The table below lists the band gap and mean nearest-neighbour distance of 8 single layers, as calculated with rVV10 in the unnamed plane-wave code.

\begin{tabular}{lrr}
\hline
crystal & band gap (eV) & mean nearest-neighbour distance (Å) \\
\hline
Hf3TiTe8 & 0.00 & 2.8698 \\
ZrPbTeSe2 & 0.00 & 2.8137 \\
WTeSe & 1.31 & 2.6444 \\
Al2Bi2As3I3 & 0.85 & 2.6442 \\
Al2Bi2As3Br3 & 0.89 & 2.5342 \\
Al2Bi2As3Cl3 & 0.88 & 2.4474 \\
Al3GaSbN3 & 0.00 & 2.0391 \\
C & 0.00 & 1.4262 \\
\hline
\end{tabular}

Of the crystals listed, Hf3TiTe8 has the largest mean nearest-neighbour distance, 2.8698 Å, and C has the smallest mean nearest-neighbour distance, 1.4262 Å. The mean nearest-neighbour distances and band gaps in the table show no consistent connection.